Calculations with r2SCAN in the unnamed plane-wave code gave the minimum optical phonon frequency, band gap and volume per atom of 6 crystals of space group P-3m1 that contain antimony. The table shows the results.

```json
[
  {"crystal": "GaIn2SbAs2", "min. optical phonon at Γ (cm⁻¹)": 49.6, "band gap (eV)": 0.0, "volume per atom (Å³)": 23.290},
  {"crystal": "BaCd2Sb2", "min. optical phonon at Γ (cm⁻¹)": 41.6, "band gap (eV)": 0.2, "volume per atom (Å³)": 32.782},
  {"crystal": "Ag2AuSb", "min. optical phonon at Γ (cm⁻¹)": 33.8, "band gap (eV)": 0.0, "volume per atom (Å³)": 20.021},
  {"crystal": "CuAgSb2", "min. optical phonon at Γ (cm⁻¹)": 54.9, "band gap (eV)": 0.0, "volume per atom (Å³)": 21.625},
  {"crystal": "Mg3Sb2", "min. optical phonon at Γ (cm⁻¹)": 77.6, "band gap (eV)": 0.6, "volume per atom (Å³)": 26.180},
  {"crystal": "SrCd2Sb2", "min. optical phonon at Γ (cm⁻¹)": 44.8, "band gap (eV)": 0.3, "volume per atom (Å³)": 30.803}
]
```

The band gap tends to follow the volume per atom. When the volume per atom is larger, the band gap is mostly larger. An exception is BaCd2Sb2. Its volume per atom of 32.782 Å³ is larger than the 26.180 Å³ of Mg3Sb2. Its band gap of 0.2 eV is smaller than the 0.6 eV of Mg3Sb2.